Band gaps for a set of crystals that contain magnesium

Calculations with PBEsol+D3 in GPAW 26.7.0 give the band gaps of the 15 crystals that contain magnesium listed here. Structural relaxation was done beforehand with r2SCAN, a different method from that of the calculations themselves. The mean atomic mass follows from the formula alone and does not come from the calculations.

| crystal | mean atomic mass (u) | band gap (eV) |
|---|---|---|
| MgSe (wurtzite) | 51.64 | 2.5 |
| MgCdAsCl (P3m1) | 61.77 | 0.0 |
| MgHgPb2As4 (I-4) | 117.37 | 0.0 |
| Mg3CdO4 (P-4m2) | 31.17 | 1.7 |
| LiMgSb (P6_3mc) | 51.00 | 1.0 |
| Mg2AlTl (F-43m) | 69.99 | 0.0 |
| Mg2ZnO3 (P-3m1) | 27.00 | 3.1 |
| MgZn2TeSe2 (Cmc2_1) | 73.43 | 1.0 |
| MgZn5Se6 (Pmm2) | 68.75 | 1.3 |
| MgCu3O4 (Pm-3m) | 34.87 | 0.0 |
| MgO (rock salt) | 20.15 | 4.8 |
| LuMgCuAs2 (P3m1) | 82.53 | 0.2 |
| MgHgGe2As4 (I-4) | 83.73 | 0.0 |
| Mg3Si2GeP6 (C2) | 32.30 | 0.4 |
| Mg2InTl (F-43m) | 91.95 | 0.0 |

Crystals with a larger band gap tend to have a lower mean atomic mass. The trend does not hold everywhere. Compared with MgCu3O4, MgZn2TeSe2 has a larger band gap (1.0 eV against 0.0 eV), but its mean atomic mass is higher (73.43 u against 34.87 u).